Results for point defects in crystals that contain aluminium: maximum gap near the Fermi level, outward shift of the neighbours, defect formation energy and maximum shift of a host atom

Below are the maximum gap near the Fermi level, outward shift of the neighbours, defect formation energy and maximum shift of a host atom of 10 point defects in crystals that contain aluminium. All values were calculated with PBEsol in the unnamed code.

```
crystal	crystal structure	defect	max. gap near the Fermi level (eV)	mean outward shift of neighbours (Å)	defect formation energy (eV)	max. shift of a host atom (Å)
Al4SbAs3	P-42m	Al vacancy, +1.5% biaxial strain in the (001) plane, cell of 63 atoms	0.4	-0.278	3.286	0.71
AlSb	zinc blende	Al vacancy, cell of 53 atoms	1.0	-0.278	2.211	0.28
Al4As3P	Amm2	Al vacancy (next to 3 As and 1 P), cell of 63 atoms	1.0	-0.215	4.360	0.28
AlIn3N4	P-43m	N vacancy, cell of 31 atoms	1.4	0.001	1.949	0.32
MgAlGaSe4	I-4	Ga-on-Al antisite, cell of 35 atoms	2.1	0.018	0.647	0.03
Al2GaAs2P	Cm	P-on-Ga antisite, cell of 36 atoms	0.5	0.044	2.404	0.11
Sc3AlN4	C2/m	N vacancy (next to 1 Al and 5 Sc), cell of 31 atoms	0.5	0.075	3.482	0.11
Al2GaInN4	Cm	Ga vacancy (site 1 of 2), cell of 31 atoms	0.9	0.184	7.430	0.32
ScAl2InN4	I-4	Sc vacancy, cell of 31 atoms	1.1	0.388	9.131	0.39
Cs3AlF6	Fm-3m	Al vacancy, cell of 39 atoms	5.6	0.425	16.427	0.42
```

A larger outward shift of the neighbours tended to go with a higher defect formation energy. This did not hold for the Ga-on-Al antisite in MgAlGaSe4 and the Al vacancy in Al4SbAs3. The Ga-on-Al antisite in MgAlGaSe4 had a larger outward shift of the neighbours (0.018 Å, against −0.278 Å for the Al vacancy in Al4SbAs3), and yet its defect formation energy was lower: 0.647 eV against 3.286 eV. Averaged over the 3 crystals that contain arsenic, the outward shift of the neighbours was −0.150 Å, compared with 0.116 Å for the others. The defects carried no charge. Their energies assumed atoms were exchanged with the pure elements.